## Films that contain oxygen: ionisation energy, minimum direct gap and electron affinity

For 14 films that contain oxygen I give here the ionisation energy, minimum direct gap and electron affinity. The values come from my own calculations with LDA, run in SIESTA. The structures used here had been relaxed beforehand with PBE, not with the method of the calculations themselves.

| crystal | crystal structure | film | ionisation energy (eV) | minimum direct gap (eV) | electron affinity (eV) |
|---|---|---|---|---|---|
| HfSiO4(110) | I4_1/amd | 7.0 Å | 8.085 | 3.99 | 4.10 |
| Ga2Ge2O7(001) | C2/c | 13.9 Å | 7.578 | 2.53 | 5.09 |
| LiNbO3(11-20) | R3c | 7.8 Å | 7.365 | 2.92 | 4.44 |
| AlInO3(100) | C2/m | 6.4 Å | 7.071 | 2.39 | 4.72 |
| SnO2(100) | P4_2/nmc | 10.8 Å | 6.993 | 0.39 | 6.77 |
| NbNO(001) | P2_1/c | 10.3 Å | 6.956 | 1.57 | 5.43 |
| Al2O3(0001) | R-3c | 8.7 Å | 6.953 | 4.83 | 2.15 |
| ZnBeO2(110) | I-42d | 6.1 Å | 6.667 | 3.02 | 3.95 |
| HfCdO3(001) | C2/m | 7.1 Å | 6.552 | 2.66 | 3.89 |
| YClO(100) | P4/nmm | 7.8 Å | 6.303 | 4.74 | 1.70 |
| MgO(10-10) | wurtzite | 11.5 Å | 5.509 | 2.89 | 2.77 |
| Mg3ZnO4(100) | I4/mmm | 10.7 Å | 4.999 | 2.95 | 2.54 |
| HfAl2PbO6(11-20) | P-3m1 | 7.0 Å | 4.968 | 1.78 | 3.19 |
| MgZnO2(11-20) | R-3m | 4.6 Å | 4.432 | 0.23 | 4.24 |

A larger minimum direct gap mostly goes with a smaller electron affinity in this table. The tendency does not hold for LiNbO3(11-20) and HfAl2PbO6(11-20): with 2.92 eV the minimum direct gap of LiNbO3(11-20) is larger than the 1.78 eV of HfAl2PbO6(11-20), while the electron affinity of LiNbO3(11-20), 4.44 eV, is larger than that of HfAl2PbO6(11-20), 3.19 eV. The largest electron affinity in the table belongs to SnO2(100) (6.77 eV), the smallest to YClO(100) (1.70 eV).